Computed minimum direct gaps of crystals of space group R3m

Here we list minimum direct gaps for 10 crystals of space group R3m. The calculations used rev-vdW-DF2 and were run in Quantum ESPRESSO 7.5. Note on mean atomic mass: it is derived from the formula alone.

```
crystal     mean atomic mass (u)  minimum direct gap (eV)
B2SeC                       28.2                    2.942
ScGeSbS4                    52.5                    0.402
NaBiHN                      61.7                    1.937
InGeBiS4                    75.0                    0.182
Zn4SnTeSe4                  82.4                    0.725
CdSnSeS                     85.5                    0.687
Ga2BiBr                    107.1                    0.557
ScSnSbTe4                  113.7                    0.490
LuTlPI                     134.3                    2.318
SnPb4Te4S                  149.0                    0.523
```

In this table, the minimum direct gap says little about the mean atomic mass. For the 4 crystals that contain sulfur, the minimum direct gap averages 0.449 eV. For the remaining crystals it averages 1.495 eV. The minimum direct gap is largest for B2SeC and smallest for InGeBiS4. The values are 2.942 eV and 0.182 eV.